Here are 20 crystals of three elements with their band gap and effective hole mass. The values come from LDA calculations run in ABINIT. All structures come from an earlier relaxation with PBEsol.

```
crystal,band gap (eV),hole mass (mₑ)
Si2CO6 (C2),6.190,2.736
ScNbO4 (Cmmm),2.105,2.061
TaSbO5 (Amm2),1.126,1.992
LiNbCl6 (R-3),2.035,1.346
Cs5RbI6 (P-3m1),3.637,1.121
Ba4S3O (Pm-3m),1.435,1.121
RbInTe2 (I4/mcm),0.937,0.677
LiNbO2 (P6_3/mmc),1.643,0.638
Hg2IBr (I4mm),1.310,0.604
KInTe2 (I4/mcm),0.822,0.571
HfSi5C6 (P3m1),1.081,0.456
B4PN3 (P-43m),1.644,0.422
B2CS (R3m),0.791,0.414
InBN2 (P-4m2),0.894,0.330
MgZnSe2 (P3m1),1.454,0.317
B4P3N (P-43m),0.556,0.275
ZrSi5C6 (P3m1),0.687,0.274
GaAlP2 (I-42d),1.473,0.270
Al4SbAs3 (P3m1),0.474,0.252
GaAlSb2 (I-42d),0.575,0.087
```

As a rule, though with exceptions, the band gap is larger where the effective hole mass is larger. Compare KInTe2 and GaAlP2: KInTe2 has an effective hole mass of 0.571 mₑ and GaAlP2 one of 0.270 mₑ, so KInTe2 has the larger effective hole mass. Its band gap is smaller, though: 0.822 eV for KInTe2, 1.473 eV for GaAlP2.

TaSbO5 and B4PN3 are another exception: TaSbO5 has the larger effective hole mass (1.992 mₑ against 0.422 mₑ), yet its band gap is smaller (1.126 eV against 1.644 eV). Averaged over the 5 crystals that contain oxygen, the effective hole mass is 1.710 mₑ. For the rest it is 0.494 mₑ.